Elastic constant C44 and density of crystals of space group R-3m

We ran MACE-MPA-0 in MACE on 16 crystals of space group R-3m. What came out is the elastic constant C44 and density you see in the table.

```
crystal,C44 (GPa),density (g/cm³)
Zn4CdAu2Ir,8.7,12.479
Sc4InN5,110.0,5.129
ScSiO,57.8,3.316
Mg4CdO5,76.5,4.617
MgZrBi2,26.2,8.051
CuMo,52.4,9.377
Si3C,21.9,2.663
NaPd2O3,4.2,5.165
Th2Zn17,47.1,8.309
KCrS2,35.3,3.140
Si3Ge,40.4,3.094
MnCdS2,25.2,4.950
TiSiO4,18.6,1.881
Y2CO,67.3,5.482
Sc3NO3,62.7,3.711
Ni4CuPdSn2,29.2,9.700
```

The density runs from 1.881 g/cm³ for TiSiO4 up to 12.479 g/cm³ for Zn4CdAu2Ir. Compare the density with the elastic constant C44. There's no clear pattern in this table.